## Calculated minimum optical phonon frequency, density of states near the Fermi level and mean nearest-neighbour distance of crystals that contain palladium

In the following table, 7 crystals that contain palladium are compared by their minimum optical phonon frequency, density of states near the Fermi level and mean nearest-neighbour distance, as calculated with r2SCAN+rVV10 in the unnamed plane-wave code. No calculation is involved in the mean atomic mass, which is obtained from the formula of each crystal.

| crystal | min. optical phonon at Γ (cm⁻¹) | mean atomic mass (u) | DOS within 0.2 eV of the Fermi level (states/eV per atom) | mean nearest-neighbour distance (Å) |
|---|---|---|---|---|
| Li3Pd (Cu3Au type) | 210.0 | 32 | 0.30 | 2.729 |
| Cu3Pd (Cu3Au type) | 151.9 | 74 | 0.36 | 2.585 |
| Fe3Pd (Cu3Au type) | 126.3 | 68 | 0.95 | 2.631 |
| Cd3Pd (Cu3Au type) | 96.9 | 111 | 0.29 | 2.952 |
| Au3Pd (Cu3Au type) | 93.8 | 174 | 0.33 | 2.861 |
| CaPd5Se (P4/mmm) | 86.5 | 93 | 0.36 | 2.626 |
| PdBi2 (I4/mmm) | 38.1 | 175 | 0.40 | 2.959 |

Among these crystals, Li3Pd shows the highest minimum optical phonon frequency (210.0 cm⁻¹), while PdBi2 shows the lowest (38.1 cm⁻¹). Across the table, the minimum optical phonon frequency is usually lower where the mean atomic mass is higher. The tendency does not hold for Cu3Pd and Fe3Pd: Cu3Pd has the higher mean atomic mass of the two, 74 u against 68 u, but its minimum optical phonon frequency, 151.9 cm⁻¹, is higher than that of Fe3Pd, 126.3 cm⁻¹.